### Density, volume per atom, minimum direct gap and effective electron mass for crystals of space group Pmn2_1: calculated values

For 6 crystals of space group Pmn2_1, we calculated density, volume per atom, minimum direct gap and effective electron mass with LDA as implemented in SIESTA 5.4.2, and the results are collected below.

| crystal | density (g/cm³) | volume per atom (Å³) | minimum direct gap (eV) | electron mass (mₑ) |
|---|---|---|---|---|
| MgHg2S3 | 6.055 | 23.843 | 0.39 | 0.084 |
| MgPb2S3 | 6.298 | 23.505 | 0.85 | 0.219 |
| MgCd2S3 | 4.069 | 23.488 | 1.62 | 0.171 |
| MgZn2S3 | 3.469 | 20.045 | 2.54 | 0.189 |
| HfTiO4 | 4.443 | 18.087 | 3.51 | 0.925 |
| TaNbO5 | 6.206 | 13.527 | 2.48 | 0.477 |

The largest minimum direct gap in the table belongs to HfTiO4 (3.51 eV), the smallest to MgHg2S3 (0.39 eV). As a rule, crystals with a larger minimum direct gap here have a smaller volume per atom, though not every pair follows it. The tendency does not hold for MgZn2S3 compared with TaNbO5. Although the minimum direct gap of MgZn2S3 is larger, at 2.54 eV against 2.48 eV, its volume per atom of 20.045 Å³ is larger than the 13.527 Å³ of TaNbO5. Look at MgZn2S3 2.54 eV, MgCd2S3 1.62 eV, MgHg2S3 0.39 eV: a single element moves down its group, and the minimum direct gap goes down every time.